For 15 crystals that contain carbon, the elastic constant C11, density, elastic constant C33 and volume per atom were computed with MACE-MPA-0 using MACE, and the results are given in the table.

```
crystal	C11 (GPa)	density (g/cm³)	C33 (GPa)	volume per atom (Å³)
Al2CS (R3m)	228	2.6	165.11	15.620
ZnCS3 (R-3c)	100	3.3	71.52	17.680
Si4GeC5 (I-4)	370	3.7	326.49	10.871
Al5Ga5As2C6 (P3m1)	165	4.6	206.72	14.078
MoSiC2 (R3m)	291	5.3	297.20	11.676
GdB5C (P4mm)	413	5.6	446.63	9.528
ZrNbSiC (R3m)	253	6.1	186.57	15.322
Ti4Nb2CN5 (P-3m1)	585	6.3	491.99	10.035
TiMo3C4 (P-6m2)	561	7.6	646.83	10.438
Nb5C2N3 (R-3m)	422	7.9	344.49	11.176
TiCo6AgC2 (P4/mmm)	363	8.3	370.23	10.680
HfTiCN (P3m1)	453	9.4	490.85	11.131
HfNb2CN2 (I4mm)	498	9.8	519.71	11.371
Ta4Al3C6 (P6_3/mmc)	511	10.0	371.73	11.238
HfW2CN2 (P-3m1)	402	14.9	332.27	10.885
```

Across the table, the elastic constant C11 is usually higher where the elastic constant C33 is higher. Against this tendency, the elastic constant C11 of TiCo6AgC2 is lower than that of HfW2CN2, 363 GPa as opposed to 402 GPa, even though TiCo6AgC2 has the higher elastic constant C33 of the two (370.23 GPa as opposed to 332.27 GPa). Among these crystals, Ti4Nb2CN5 shows the highest elastic constant C11 (585 GPa), while ZnCS3 shows the lowest (100 GPa). Taken as a group, the 4 crystals that contain titanium average 490 GPa in elastic constant C11. The others average 332 GPa. Whether every one of these crystals can actually be made is not settled by such calculations. Some are known only on paper.